For 11 crystals of space group P4/mmm, we calculated the density and volume per atom using PBE+rVV10L as implemented in VASP, and the results are collected here. We list the mean atomic mass for reference. It follows from the formula.

<table>
<tr><th>crystal</th><th>density (g/cm³)</th><th>mean atomic mass (u)</th><th>volume per atom (Å³)</th></tr>
<tr><td>Ca2TeSe</td><td>4.078</td><td>71.7</td><td>29.2</td></tr>
<tr><td>NaGaO2</td><td>5.099</td><td>31.2</td><td>10.2</td></tr>
<tr><td>TiNbC2</td><td>6.333</td><td>41.2</td><td>10.8</td></tr>
<tr><td>TiNbCN</td><td>6.559</td><td>41.7</td><td>10.6</td></tr>
<tr><td>NbVC2</td><td>6.751</td><td>42.0</td><td>10.3</td></tr>
<tr><td>KLaHf2O6</td><td>7.542</td><td>63.1</td><td>13.9</td></tr>
<tr><td>Mn2FeCo</td><td>8.307</td><td>56.2</td><td>11.2</td></tr>
<tr><td>KHf2BiO6</td><td>8.383</td><td>70.1</td><td>13.9</td></tr>
<tr><td>ZrHfC2</td><td>9.582</td><td>73.4</td><td>12.7</td></tr>
<tr><td>NiPtMo6</td><td>11.546</td><td>103.7</td><td>14.9</td></tr>
<tr><td>FePt</td><td>15.048</td><td>125.5</td><td>13.8</td></tr>
</table>

Crystals with a higher mean atomic mass tend to have a larger volume per atom as well. FePt and Ca2TeSe go against this trend: FePt has the higher mean atomic mass of the two (125.5 u against 71.7 u), yet its volume per atom is smaller (13.8 Å³ against 29.2 Å³). In this set, the volume per atom spans 10.2 Å³ (NaGaO2) to 29.2 Å³ (Ca2TeSe).

Not all of these crystals are known to be makeable, since calculations of this kind cannot show that, and some exist only on paper.